For 18 crystals of two elements, the mean nearest-neighbour distance and maximum zone-centre phonon frequency without LO shift were calculated with PBEsol using GPAW, and the results are gathered in the following table.

| crystal | mean nearest-neighbour distance (Å) | max. phonon at Γ, no LO shift (cm⁻¹) |
|---|---|---|
| HfO2 (fluorite) | 2.1854 | 587 |
| WO3 (ReO3 type) | 1.9006 | 563 |
| TaN (rock salt) | 2.1894 | 417 |
| SiGe2 (Imm2) | 2.4129 | 404 |
| CuCl (I4_1/amd) | 2.1246 | 401 |
| AlRh2 (I4/mmm) | 2.5370 | 346 |
| CdO (zinc blende) | 2.1859 | 335 |
| NiO (rock salt) | 2.0587 | 329 |
| WGe2 (I4/mmm) | 2.6783 | 273 |
| Ga3W (I4/mmm) | 2.6857 | 214 |
| NiHg (CsCl type) | 2.6816 | 186 |
| GaIr (CsCl type) | 2.6208 | 183 |
| Ga4In (P4/nbm) | 2.7074 | 179 |
| TaIr3 (Cu3Au type) | 2.7456 | 178 |
| CuCl (zinc blende) | 2.2999 | 173 |
| InAu2 (P6_3/mmc) | 2.7828 | 152 |
| AgAu2 (Immm) | 2.8684 | 142 |
| Cd2Pb (antifluorite) | 3.0076 | 94 |

Broadly speaking, the maximum zone-centre phonon frequency without LO shift falls as the mean nearest-neighbour distance rises in this set, so that crystals with a larger mean nearest-neighbour distance mostly show a lower maximum zone-centre phonon frequency without LO shift. Ga3W runs against this tendency: its mean nearest-neighbour distance of 2.6857 Å is larger than that of CuCl (zinc blende) (2.2999 Å), yet its maximum zone-centre phonon frequency without LO shift, 214 cm⁻¹, is higher than the 173 cm⁻¹ found for CuCl (zinc blende). Likewise, TaN has a larger mean nearest-neighbour distance than NiO, with 2.1894 Å as opposed to 2.0587 Å, but its maximum zone-centre phonon frequency without LO shift is higher: 417 cm⁻¹ for TaN and 329 cm⁻¹ for NiO. Of all the crystals listed, Cd2Pb shows the largest mean nearest-neighbour distance (3.0076 Å), while the smallest mean nearest-neighbour distance belongs to WO3 (1.9006 Å).